## Computed data for crystals of four elements: minimum direct gap, mean nearest-neighbour distance and formation energy

The table lists the calculated minimum direct gap, mean nearest-neighbour distance and formation energy of 17 crystals of four elements, obtained with LDA in GPAW 26.7.0.

| crystal | minimum direct gap (eV) | mean nearest-neighbour distance (Å) | formation energy (eV/atom) |
|---|---|---|---|
| NaCNO (R3m) | 4.50 | 1.488 | −1.06 |
| Li2NbSbO6 (R-3) | 3.63 | 1.957 | −2.46 |
| NaTi2BiO6 (P4mm) | 2.44 | 1.946 | −2.73 |
| BeCdSeS (P3m1) | 1.82 | 2.213 | −0.72 |
| NbInPb2O6 (P4/mmm) | 1.61 | 2.126 | −2.02 |
| RbLiPb2Cl6 (P4/mmm) | 1.46 | 2.967 | −1.38 |
| CaAgTeF (P4/nmm) | 1.37 | 2.587 | −1.98 |
| Sr2ScTaO6 (P4/mmm) | 1.34 | 2.106 | −3.52 |
| Mg6Te2SeS3 (P3m1) | 1.34 | 2.493 | −1.21 |
| TaAlPb2O6 (P4/mmm) | 1.34 | 2.063 | −2.53 |
| Al2GaInN4 (P3m1) | 1.24 | 1.924 | −1.00 |
| Zn2Cd2SeS3 (P3m1) | 1.12 | 2.355 | −0.72 |
| AlGaIn2N4 (P-42m) | 0.95 | 1.965 | −0.64 |
| MgCdSn2P4 (I-4) | 0.89 | 2.501 | −0.20 |
| Ga3SbAsP (Imm2) | 0.33 | 2.444 | −0.24 |
| Na2Cu2TeSe (P4mm) | 0.23 | 2.676 | −0.52 |
| Pb3TeSeS (P3m1) | 0.20 | 2.995 | −0.49 |

Where the formation energy is higher, the minimum direct gap is mostly smaller. One exception is NaCNO, whose formation energy (−1.06 eV/atom) is higher than that of Sr2ScTaO6 (−3.52 eV/atom) while its minimum direct gap (4.50 eV) is larger than that of Sr2ScTaO6 (1.34 eV). For the 6 crystals that contain oxygen, the mean minimum direct gap is 2.48 eV, compared with 1.00 eV for the rest.

Not all of these crystals are necessarily accessible in practice. Some exist only on paper, and the calculations do not settle this.